For 10 films with (11-20) faces, the table shows minimum direct gap, ionisation energy and electron affinity. These are results of LDA calculations run in SIESTA 5.4.2. Crystal structures were relaxed with PBE before these calculations.

| crystal | crystal structure | film | minimum direct gap (eV) | ionisation energy (eV) | electron affinity (eV) |
|---|---|---|---|---|---|
| Ga2InSbAs2(11-20) | P3m1 | 8.6 Å | 0.81 | 4.917 | 4.102 |
| Y4CdAs4S(11-20) | R3m | 4.5 Å | 0.84 | 4.938 | 4.100 |
| MgAl2N2(11-20) | R-3m | 6.1 Å | 0.96 | 4.089 | 3.204 |
| Al3GaSb3As(11-20) | R3m | 8.6 Å | 1.20 | 4.958 | 4.116 |
| Ga5As4P(11-20) | R3m | 8.1 Å | 1.29 | 5.194 | 4.092 |
| ScInO3(11-20) | R3c | 10.9 Å | 1.88 | 6.821 | 4.939 |
| AlIn2AsP2(11-20) | P3m1 | 4.2 Å | 1.97 | 5.594 | 3.670 |
| SiGe2Sn(11-20) | R3m | 4.2 Å, H-capped | 2.02 | 5.108 | 3.325 |
| SiGe(11-20) | R-3m | 4.0 Å, H-capped | 2.04 | 5.109 | 3.068 |
| MgZn4S5(11-20) | R3m | 5.8 Å | 2.89 | 6.200 | 3.309 |

Crystals with a larger minimum direct gap mostly have a higher ionisation energy as well. One exception: SiGe(11-20) has a larger minimum direct gap than ScInO3(11-20), 2.04 eV against 1.88 eV, but a lower ionisation energy, 5.109 eV against 6.821 eV.

Among the crystals, the 5 that contain arsenic average 1.22 eV in minimum direct gap. The others average 1.96 eV. The minimum direct gap ranges from 0.81 eV for Ga2InSbAs2(11-20) to 2.89 eV for MgZn4S5(11-20).